## Screening of crystals of three elements by band gap, refractive index and volume per atom

Here are 6 crystals of three elements with their band gap, refractive index and volume per atom. Every value was computed with PBE+D4, and the runs were done in VASP 6.6.1.

| crystal | band gap (eV) | long-wavelength refractive index | volume per atom (Å³) |
|---|---|---|---|
| NaHF2 (R-3m) | 6.9 | 1.308 | 12.166 |
| Li2MgO2 (P-3m1) | 5.0 | 1.737 | 8.550 |
| CsCdF3 (cubic perovskite) | 3.3 | 1.614 | 18.643 |
| RbCdF3 (cubic perovskite) | 3.1 | 1.547 | 17.967 |
| KCdF3 (cubic perovskite) | 3.1 | 1.514 | 17.597 |
| AgHF2 (R-3m) | 1.6 | 1.540 | 14.425 |

Sorting by volume per atom leaves the refractive index without a clear pattern. PBE+D4 tends to underestimate band gaps compared with measurement.